Point defects in crystals that contain titanium compared by maximum shift of a host atom, outward shift of the neighbours and defect formation energy

The table below lists the maximum shift of a host atom, outward shift of the neighbours and defect formation energy of 16 point defects in crystals that contain titanium. All values were calculated with MACE-MPA-0 in MACE 0.3.16.

<table>
<tr><th>crystal</th><th>crystal structure</th><th>defect</th><th>max. shift of a host atom (Å)</th><th>mean outward shift of neighbours (Å)</th><th>defect formation energy (eV)</th></tr>
<tr><td>HfTiSn2S8</td><td>C2/m</td><td>Hf-on-Sn antisite, cell of 24 atoms</td><td>0.09</td><td>-0.036</td><td>-3.60</td></tr>
<tr><td>TiNbC2</td><td>R-3m</td><td>Ti-on-Nb antisite, cell of 28 atoms</td><td>0.02</td><td>-0.024</td><td>-0.67</td></tr>
<tr><td>TiAl2</td><td>Pmmn</td><td>Al-on-Ti antisite, cell of 24 atoms</td><td>0.06</td><td>0.013</td><td>-0.34</td></tr>
<tr><td>ZrTiGe2O8</td><td>Immm</td><td>Ti-on-Zr antisite, cell of 48 atoms</td><td>0.12</td><td>-0.106</td><td>0.54</td></tr>
<tr><td>Ti3Al5</td><td>Pmmm</td><td>Ti vacancy (next to 10 Al and 2 Ti), cell of 31 atoms</td><td>0.13</td><td>-0.037</td><td>0.90</td></tr>
<tr><td>TiGe2</td><td>Fddd</td><td>Ti vacancy, cell of 35 atoms</td><td>0.11</td><td>-0.026</td><td>1.30</td></tr>
<tr><td>TiTaAl4</td><td>Amm2</td><td>Ta vacancy, cell of 35 atoms</td><td>0.13</td><td>-0.044</td><td>1.31</td></tr>
<tr><td>Ti2CoNi2Si4</td><td>P3m1</td><td>Ni vacancy (next to 5 Si and 3 Ti), cell of 35 atoms</td><td>0.16</td><td>-0.077</td><td>2.01</td></tr>
<tr><td>Ti4CN3</td><td>Cmmm</td><td>N vacancy (site 2 of 2), cell of 31 atoms</td><td>0.07</td><td>0.064</td><td>2.66</td></tr>
<tr><td>Hf3TiN4</td><td>Pm-3m</td><td>N vacancy (next to 4 Hf and 2 Ti), cell of 31 atoms</td><td>0.09</td><td>0.050</td><td>3.08</td></tr>
<tr><td>TiTaSi4</td><td>F222</td><td>Ti vacancy, cell of 35 atoms</td><td>0.10</td><td>-0.023</td><td>3.49</td></tr>
<tr><td>Ba2TiSnO6</td><td>Amm2</td><td>O vacancy (next to 2 Sn), cell of 29 atoms</td><td>0.25</td><td>0.006</td><td>3.82</td></tr>
<tr><td>Ti3GeO8</td><td>Cm</td><td>O vacancy (site 4 of 8), cell of 35 atoms</td><td>0.41</td><td>0.096</td><td>3.93</td></tr>
<tr><td>TiIrO4</td><td>Cmmm</td><td>Ir-on-Ti antisite, cell of 24 atoms</td><td>0.07</td><td>0.031</td><td>6.27</td></tr>
<tr><td>Hf2TiC2N</td><td>I4mm</td><td>Hf vacancy (next to 5 C and 1 N), cell of 29 atoms</td><td>0.12</td><td>0.073</td><td>6.65</td></tr>
<tr><td>Sr2TiO4</td><td>Immm</td><td>Sr vacancy, −0.75% biaxial strain in the (100) plane, cell of 34 atoms</td><td>0.25</td><td>0.126</td><td>7.14</td></tr>
</table>

Crystals with a larger outward shift of the neighbours mostly have a higher defect formation energy as well, though this is a tendency and not a strict rule. The Ti-on-Nb antisite in TiNbC2 and the Ni vacancy in Ti2CoNi2Si4 go against this trend. The Ti-on-Nb antisite in TiNbC2 has the larger outward shift of the neighbours of the two (-0.024 Å against -0.077 Å), yet its defect formation energy (-0.67 eV) is lower than that of the Ni vacancy in Ti2CoNi2Si4 (2.01 eV). The defect formation energy ranges from -3.60 eV for the Hf-on-Sn antisite in HfTiSn2S8 to 7.14 eV for the Sr vacancy in Sr2TiO4. We treat only neutral defects, and the defect energies assume that atoms are exchanged with the pure elements.